### Elastic constant C33 and density for a set of crystals that contain phosphorus

Below are 19 crystals that contain phosphorus with their elastic constant C33 and density. I computed every value in Quantum ESPRESSO 7.5 at the PBEsol level.

```
crystal           C33 (GPa)  density (g/cm³)
AlPS4 (I-4)           40.57            2.361
InPO4 (P3_121)        65.52            4.165
In3SbP2 (I-4m2)       79.39            5.186
AlIn4SbP4 (I-4)       93.31            4.729
In7As6P (R3m)        105.39            5.481
AlGa2SbP2 (P3m1)     141.85            4.236
Al4AsP3 (R3m)        160.01            2.723
CaYPS (P4/mmm)       171.47            3.604
Al2BAsP2 (I-4m2)     183.60            3.109
AlB2SbP2 (I-4m2)     215.41            3.913
Ga3BP2N2 (P-4m2)     227.91            4.822
InBP2 (R3m)          241.69            4.367
YRu2P2 (I4/mmm)      275.86            7.694
Li2SbPO6 (R-3)       281.14            4.932
Al4PN3 (P3m1)        281.42            3.008
InB2PN2 (I-4m2)      380.65            5.070
AlBPN (R3m)          396.13            3.003
BP (wurtzite)        464.42            3.005
B2PN (R3m)           613.94            3.177
```

Across this table, the density shows no clear dependence on the elastic constant C33. Of all the crystals here, B2PN has the highest elastic constant C33 (613.94 GPa) and AlPS4 the lowest elastic constant C33 (40.57 GPa). Of the crystals in the table, 5 contain nitrogen. Their mean elastic constant C33 is 380.01 GPa, while the others average 179.97 GPa.